The table below lists the defect formation energy, outward shift of the neighbours and maximum shift of a host atom of 13 selenium vacancies. I calculated all values with PBE+D3(BJ) in GPAW 26.7.0.

```
crystal   crystal structure                                       defect  defect formation energy (eV)  mean outward shift of neighbours (Å)  max. shift of a host atom (Å)
HfSeS                  P3m1   Se vacancy (site 2 of 3), cell of 35 atoms                          3.77                                 0.060                          0.061
Hf3Se2S4               P3m1   Se vacancy (site 1 of 2), cell of 35 atoms                          3.71                                 0.054                          0.054
ZrHf2Se6              P-3m1   Se vacancy (site 3 of 3), cell of 35 atoms                          3.80                                 0.054                          0.055
ZrSeS                 P-6m2                 Se vacancy, cell of 23 atoms                          2.15                                 0.228                          0.528
Ga8TeSe7               P3m1   Se vacancy (site 5 of 7), cell of 47 atoms                          2.95                                −0.375                          0.375
W2Se3S                 P3m1   Se vacancy (site 1 of 3), cell of 23 atoms                          3.06                                −0.076                          0.095
MoSeS                 P-6m2                 Se vacancy, cell of 23 atoms                          2.86                                −0.049                          0.063
GaSe                  P-6m2   Se vacancy (site 1 of 2), cell of 31 atoms                          1.79                                −0.206                          0.211
TiSn3Se8              P-3m1   Se vacancy (site 1 of 4), cell of 35 atoms                          1.30                                 0.030                          0.618
TaVW2Se8               Pmm2   Se vacancy (site 1 of 4), cell of 23 atoms                          2.10                                 0.232                          0.546
TaWSe4                P-6m2  Se vacancy (next to 3 Ta), cell of 23 atoms                          2.95                                −0.108                          0.137
WMoSe2S2               P3m1   Se vacancy (site 2 of 4), cell of 35 atoms                          2.82                                −0.080                          0.090
Bi4Se3                 R-3m   Se vacancy (3-fold site), cell of 27 atoms                          2.01                                −0.179                          0.183
```

- I find the largest maximum shift of a host atom for the Se vacancy in TiSn3Se8, 0.618 Å, and the smallest for the Se vacancy in Hf3Se2S4, 0.054 Å.
- Crystals with a larger maximum shift of a host atom mostly have a lower defect formation energy.
- The Se vacancy in Ga8TeSe7 and the Se vacancy in WMoSe2S2 go against this: with 0.375 Å against 0.090 Å, the Se vacancy in Ga8TeSe7 has the larger maximum shift of a host atom, while its defect formation energy (2.95 eV) is higher than that of the Se vacancy in WMoSe2S2 (2.82 eV).

For these neutral defects, the energies refer to atoms exchanged with the pure elements.